We calculated the shear modulus, minimum optical phonon frequency and formation energy of 11 crystals that contain arsenic with MACE-MPA-0, using MACE, and collect the values below.

<table>
<tr><th>crystal</th><th>structure</th><th>shear modulus (GPa)</th><th>min. optical phonon at Γ (cm⁻¹)</th><th>formation energy (eV/atom)</th></tr>
<tr><td>Na4ZnAsP</td><td>R3m</td><td>13.08</td><td>48</td><td>-0.40</td></tr>
<tr><td>BaSrAl2As2</td><td>Pm</td><td>19.90</td><td>66</td><td>-0.60</td></tr>
<tr><td>In4SbAsP2</td><td>R3m</td><td>20.51</td><td>31</td><td>-0.17</td></tr>
<tr><td>InAs</td><td>wurtzite</td><td>22.25</td><td>47</td><td>-0.26</td></tr>
<tr><td>Li6BiAs</td><td>P4/mmm</td><td>25.25</td><td>33</td><td>-0.59</td></tr>
<tr><td>Al3Ga2Sb2As3</td><td>R3m</td><td>27.63</td><td>39</td><td>-0.29</td></tr>
<tr><td>VZnAs</td><td>C2</td><td>33.46</td><td>66</td><td>-0.06</td></tr>
<tr><td>La2Al2GaAs</td><td>Imm2</td><td>40.71</td><td>55</td><td>-0.75</td></tr>
<tr><td>Al3AsP2</td><td>Imm2</td><td>42.36</td><td>116</td><td>-0.58</td></tr>
<tr><td>GaNi2As</td><td>Pmn2_1</td><td>42.89</td><td>80</td><td>-0.31</td></tr>
<tr><td>Sc2AsS</td><td>R-3m</td><td>61.29</td><td>153</td><td>-1.64</td></tr>
</table>

- In most pairs of crystals, the one with the higher shear modulus also has the higher minimum optical phonon frequency.
- An exception appears between Al3Ga2Sb2As3 (shear modulus 27.63 GPa, minimum optical phonon frequency 39 cm⁻¹) and BaSrAl2As2 (shear modulus 19.90 GPa, minimum optical phonon frequency 66 cm⁻¹). The shear modulus is higher for Al3Ga2Sb2As3, but its minimum optical phonon frequency is lower.
- A further exception is Li6BiAs: its shear modulus of 25.25 GPa is higher than the 13.08 GPa of Na4ZnAsP, yet its minimum optical phonon frequency (33 cm⁻¹) is lower than that of Na4ZnAsP (48 cm⁻¹).
- The minimum optical phonon frequency is highest for Sc2AsS at 153 cm⁻¹ and lowest for In4SbAsP2 at 31 cm⁻¹.